## Crystals of space group Imm2: band gaps

For 12 crystals of space group Imm2 the band gaps were computed with revPBE, using Quantum ESPRESSO, and the results are listed below. The atomic positions and cell shapes were taken from a prior PBEsol relaxation. Keep in mind that the average atomic mass is simply worked out from the formula and involves no calculation of the crystal. Measured band gaps are usually larger than the ones revPBE gives.

| crystal | mean atomic mass (u) | band gap (eV) |
|---|---|---|
| CsRbO2 | 63 | 2.061 |
| Mg2Zn3O5 | 32 | 1.578 |
| ZnCd2SeS2 | 72 | 1.264 |
| Al3SbAsP | 51 | 1.162 |
| B3P2N | 18 | 0.708 |
| AlIn2N3 | 50 | 0.625 |
| AlIn2As3 | 80 | 0.446 |
| Ga3P2N | 48 | 0.431 |
| Al3P2N | 26 | 0.399 |
| AlIn2Sb3 | 104 | 0.329 |
| CoNiCu | 60 | 0.000 |
| In3P2N | 70 | 0.000 |

I could not see any consistent connection between the mean atomic masses and the band gaps in this set.